The table lists density, band gap, effective electron mass and volume per atom for 9 crystals of space group R3m, all calculated at the r2SCAN level with the unnamed plane-wave code.

```
crystal    density (g/cm³)  band gap (eV)  electron mass (mₑ)  volume per atom (Å³)
Al4AsP3                2.7          1.682                0.32                 21.11
B4AsP3                 3.6          1.242                0.30                 12.16
MgZnSe2                4.2          2.241                0.16                 24.46
Ga4InP5                4.3          1.522                0.21                 21.32
In4AsP3                4.9          0.676                0.05                 26.42
SrTiO3                 5.1          2.405                0.71                 11.96
BaSrTi2O6              5.5          2.623                0.93                 12.49
K2TaNbO6               5.8          2.635                0.58                 12.85
BaTiO3                 5.9          2.877                1.29                 13.02
```

Between In4AsP3 (0.676 eV) and BaTiO3 (2.877 eV) lies the whole spread of band gap in this table. Broadly, where the band gap is larger, the effective electron mass is larger too. Not every pair fits. MgZnSe2 has 2.241 eV for the band gap and B4AsP3 has 1.242 eV, but the effective electron mass of MgZnSe2 (0.16 mₑ) is smaller than that of B4AsP3 (0.30 mₑ). Splitting the table, the 4 crystals that contain phosphorus give a mean band gap of 1.280 eV, and the remaining ones 2.556 eV.